Below are r2SCAN values of density, formation energy, density of states near the Fermi level and volume per atom for 11 crystals of three elements, obtained with VASP 6.6.1.

```
crystal,density (g/cm³),formation energy (eV/atom),DOS within 0.2 eV of the Fermi level (states/eV per atom),volume per atom (Å³)
Hf3Ti2C5 (Immm),9.910,-1.0822,0.12,11.58
Ba2CuTe3 (P-6),4.112,-0.9904,0.96,48.53
Ta4VC5 (C2/m),12.818,-0.6855,0.33,10.81
Ti4Si3Ge (P2/m),4.862,-0.5086,0.49,14.87
NbRh6Mo (P-6m2),11.737,-0.4221,0.69,14.26
TiNb2C (R-3m),6.736,-0.3876,0.88,15.14
WMoN2 (Pmm2),12.598,-0.3311,0.51,10.14
InAuPd6 (P4/mmm),12.490,-0.2772,0.87,15.79
W2MoN3 (P-6m2),13.671,-0.2736,0.54,10.24
In2Ni3Sb2 (C2/m),8.542,-0.1707,0.39,18.03
MgAl2Ga (I-4m2),3.563,0.0031,0.33,17.24
```

Among these crystals, Ba2CuTe3 shows the largest volume per atom and WMoN2 the smallest, with 48.53 Å³ and 10.14 Å³. Volume per atom and density tend to move in opposite directions across the table. Counter to this, the density of InAuPd6 (12.490 g/cm³) is higher than that of Hf3Ti2C5 (9.910 g/cm³), although InAuPd6 has the larger volume per atom (15.79 Å³ against 11.58 Å³). Heavier atoms (119 u on average, against 69 u for Hf3Ti2C5) make InAuPd6 the denser crystal, despite its larger volume per atom. A further exception is In2Ni3Sb2: its volume per atom is larger than that of Ti4Si3Ge (18.03 Å³ vs. 14.87 Å³), yet its density is higher (8.542 g/cm³ vs. 4.862 g/cm³). Although In2Ni3Sb2 has the larger volume per atom, it is the denser of the two. Its atoms are heavier on average, 93 u against 44 u for Ti4Si3Ge.